**Density and volume per atom in a set of crystals that contain aluminium**

Below you'll find density and volume per atom of 13 crystals that contain aluminium, as calculated with PBE in VASP 6.6.1.

\begin{tabular}{lrr}
\hline
crystal & density (g/cm³) & volume per atom (Å³) \\
\hline
AlInCu2Pt2 (P-6m2) & 12.16 & 15.00 \\
HfTaAlC (P-6m2) & 10.72 & 15.43 \\
Al5Co2Pt3 (C2/m) & 10.27 & 13.55 \\
AlAuTe2 (I4/mcm) & 7.50 & 26.51 \\
AlCuAg (R3m) & 7.22 & 15.21 \\
NbAlMoC (P-6m2) & 6.72 & 14.07 \\
Al5Co2Cu3 (P4/mmm) & 5.80 & 12.68 \\
AlIn2SbN2 (Imm2) & 5.76 & 19.53 \\
Al3Ga2InN6 (Cm) & 4.90 & 11.84 \\
YSc2Al3N6 (P2/m) & 4.27 & 11.13 \\
MgAl4SnO8 (F-43m) & 4.16 & 10.80 \\
AlInCu2S4 (I-4) & 4.07 & 20.26 \\
Al5In2As6P (Cm) & 4.06 & 24.67 \\
\hline
\end{tabular}

No clear trend links volume per atom to density in this set. The relation used throughout is simple: divide the mean atomic mass (in u) by the volume per atom (in Å³) and multiply by 1.6605 to get the density in g/cm³. For MgAl4SnO8 the volume per atom is 10.80 Å³, the smallest in the set, whereas AlAuTe2 reaches 26.51 Å³, the largest. AlInCu2Pt2 and AlCuAg have nearly the same volume per atom (15.00 Å³ and 15.21 Å³), yet their density differs clearly, 12.16 g/cm³ against 7.22 g/cm³.

These results say nothing about whether all the crystals can be made, and some of them exist only on paper.